### Crystals that contain cadmium: elastic constant C12 and density of states near the Fermi level

Using SIESTA 5.4.2 with LDA, the elastic constant C12 and density of states near the Fermi level of 11 crystals that contain cadmium were calculated, and they are listed in the following table.

\begin{tabular}{lrr}
\hline
crystal & C12 (GPa) & DOS within 0.2 eV of the Fermi level (states/eV per atom) \\
\hline
CdCoO2 (P-4m2) & 151 & 0.641 \\
CdCu3S4 (P3m1) & 85 & 0.627 \\
HgCdSe2 (P4/mmm) & 75 & 0.322 \\
CdSe (rock salt) & 43 & 0.318 \\
Li2CdGe (Heusler) & 50 & 0.309 \\
Li2CdSn (Heusler) & 43 & 0.307 \\
Mg2CdBi2 (P-3m1) & 49 & 0.295 \\
CdCuO2 (P-4m2) & 250 & 0.232 \\
CdGeN2 (R-3m) & 59 & 0.171 \\
ZnCdSn2O4 (P4/mmm) & 102 & 0.163 \\
CdSe (NiAs type) & 67 & 0.054 \\
\hline
\end{tabular}

The density of states near the Fermi level does not follow the elastic constant C12 in any clear way for these crystals. Grouping the crystals shows that the 3 which contain oxygen reach a mean elastic constant C12 of 168 GPa, against 59 GPa for the others.